This file covers 8 films that contain titanium. Their density of states near the Fermi level and work function are results of calculations with r2SCAN+SOC in the unnamed plane-wave code, not measured values. The geometries used here were obtained from an earlier relaxation with PBE.

| crystal | crystal structure | film | DOS within 0.2 eV of the Fermi level (states/eV per atom) | work function (eV) |
|---|---|---|---|---|
| TiW2(100) | C2/m | 7.8 Å | 1.0 | 3.72 |
| TiAl4W(010) | Amm2 | 3.9 Å | 0.7 | 4.31 |
| TiRuO4(100) | P-42_1m | 7.0 Å | 0.7 | 6.60 |
| Ti2Ta3Si10(0001) | – | 11 Å, Ti at the surface | 0.7 | 3.92 |
| Ti2Al3Ru5(110) | – | 11 Å, Ti at the surface | 0.7 | 4.79 |
| HfTiSi2(010) | Pmc2_1 | 10.3 Å | 0.6 | 3.98 |
| TiTaAl4(010) | Amm2 | 5.9 Å | 0.6 | 4.32 |
| TiTaN2(10-10) | P-3m1 | 7.6 Å | 0.5 | 4.13 |

Within the table, the work function is largest for TiRuO4(100), at 6.60 eV, and smallest for TiW2(100), at 3.72 eV. The values of the density of states near the Fermi level and of the work function appear unrelated across these crystals.